**Calculated Poisson's ratio, density and mean nearest-neighbour distance for crystals of space group R3 that contain sulfur**

The values of Poisson's ratio, density and mean nearest-neighbour distance shown here for 14 crystals of space group R3 that contain sulfur come from MACE-MPA-0 calculations carried out in MACE. The mean atomic mass depends only on the formula, so it is not an outcome of the calculations. Bear in mind that such calculations cannot tell us whether each of these crystals can be made, and some exist only on paper.

| crystal | Poisson's ratio | mean atomic mass (u) | density (g/cm³) | mean nearest-neighbour distance (Å) |
|---|---|---|---|---|
| Ni4P3S5 | 0.2590 | 41 | 4.6 | 2.1929 |
| Pd4SeS7 | 0.3849 | 61 | 5.7 | 2.2213 |
| Zr4TeS3O4 | 0.3453 | 54 | 5.6 | 2.2810 |
| Zr4Te3SO4 | 0.3773 | 70 | 6.7 | 2.3437 |
| MgHgSi2S6 | 0.3063 | 47 | 4.1 | 2.3461 |
| Ni4Sb3S5 | 0.2887 | 63 | 6.2 | 2.3516 |
| SnSbPS6 | 0.3130 | 52 | 3.9 | 2.3544 |
| Pd4Se5S3 | 0.3557 | 76 | 6.5 | 2.3833 |
| Mg2TiGeS6 | 0.3614 | 36 | 3.1 | 2.3835 |
| Al2GaInS6 | 0.3421 | 43 | 3.7 | 2.4099 |
| ScAl2GaS6 | 0.3268 | 36 | 3.2 | 2.4144 |
| AlGa2InS6 | 0.3764 | 47 | 4.1 | 2.4209 |
| NaLiNbSbS6 | 0.3161 | 44 | 3.0 | 2.4933 |
| MnSnS3 | 0.2972 | 54 | 4.1 | 2.5300 |

Broadly speaking, crystals whose density is higher mostly have a higher mean atomic mass too. Comparing Ni4P3S5 and SnSbPS6 shows an exception. The density is higher for Ni4P3S5 (4.6 g/cm³) than for SnSbPS6 (3.9 g/cm³). The mean atomic mass, however, is lower for Ni4P3S5 (41 u) than for SnSbPS6 (52 u).

Although the atoms of SnSbPS6 are heavier, it is the less dense of the two because they take up more room (22.22 Å³ per atom against 14.60 Å³ for Ni4P3S5). ScAl2GaS6 and NaLiNbSbS6 go against the tendency as well. With 3.2 g/cm³, ScAl2GaS6 has the higher density (the figure for NaLiNbSbS6 is 3.0 g/cm³), but at 36 u its mean atomic mass is lower than that of NaLiNbSbS6, 44 u. Density is mean atomic mass over volume per atom, so the larger volume per atom of NaLiNbSbS6 (24.57 Å³, compared with 18.72 Å³ for ScAl2GaS6) outweighs its heavier atoms and makes it the less dense crystal. Of the crystals in the table, 3 contain gallium. Their mean density is 3.7 g/cm³, while that of the others is 4.9 g/cm³.